The table below collects the calculated mean nearest-neighbour distance, formation energy and density of 8 crystals of two elements, obtained with r2SCAN in the unnamed plane-wave code. Mean atomic masses are taken from the formula rather than from the calculations.

| crystal | structure | mean nearest-neighbour distance (Å) | formation energy (eV/atom) | density (g/cm³) | mean atomic mass (u) |
|---|---|---|---|---|---|
| MgS2 | R-3m | 2.2568 | -1.03 | 2.39 | 29.5 |
| Nb2S5 | C2/m | 2.2891 | -0.80 | 2.73 | 49.4 |
| Zr3C2 | R-3m | 2.2901 | -0.90 | 6.29 | 59.5 |
| VSi | Cmmm | 2.4716 | -0.33 | 5.17 | 39.5 |
| VSi3 | I4/mmm | 2.5376 | 0.19 | 4.44 | 33.8 |
| Ti4W5 | P-3m1 | 2.6092 | 0.04 | 12.80 | 123.4 |
| In4Ni | I4/mmm | 2.8893 | 0.00 | 7.98 | 103.6 |
| InBi | Pmmn | 3.1313 | 0.00 | 9.00 | 161.9 |

Across the table, the density is highest for Ti4W5 (12.80 g/cm³) and lowest for MgS2 (2.39 g/cm³). In general, a higher density goes together with a higher mean atomic mass, though not in every case. For VSi, the density of 5.17 g/cm³ exceeds the 2.73 g/cm³ of Nb2S5, yet its mean atomic mass is lower, 39.5 u against 49.4 u, contrary to the trend. The lower density of Nb2S5 compared with VSi comes from its larger volume per atom, 30.027 Å³ against 12.702 Å³, which more than offsets its heavier atoms.